### Density and maximum zone-centre phonon frequency without LO shift of crystals that contain oxygen, calculated values

I computed the density and maximum zone-centre phonon frequency without LO shift for 10 crystals that contain oxygen with SevenNet-0, using SevenNet 0.13.0, and collect the results in the following table.

```
crystal                    density (g/cm³)  max. phonon at Γ, no LO shift (cm⁻¹)
Li2NbBiO6 (Amm2)                       4.4                                841.76
TaRuO4 (P2_1/c)                        9.1                                690.17
Na2CuAgO4 (Amm2)                       3.9                                558.46
TiTaO4 (Cmc2_1)                        6.3                                839.71
CaHfO3 (cubic perovskite)              6.4                                595.75
NaLaHf2O6 (Imm2)                       7.6                                776.49
DyAgO2 (I4_1/amd)                      8.6                                400.20
NbSeO (Cmmm)                           6.2                                466.19
ZrNb3O8 (P2/m)                         5.5                                572.54
Zn2CuO3 (P6_3mc)                       5.5                                479.65
```

I find the highest maximum zone-centre phonon frequency without LO shift for Li2NbBiO6 (841.76 cm⁻¹) and the lowest for DyAgO2 (400.20 cm⁻¹). No clear tendency links the density to the maximum zone-centre phonon frequency without LO shift among these crystals.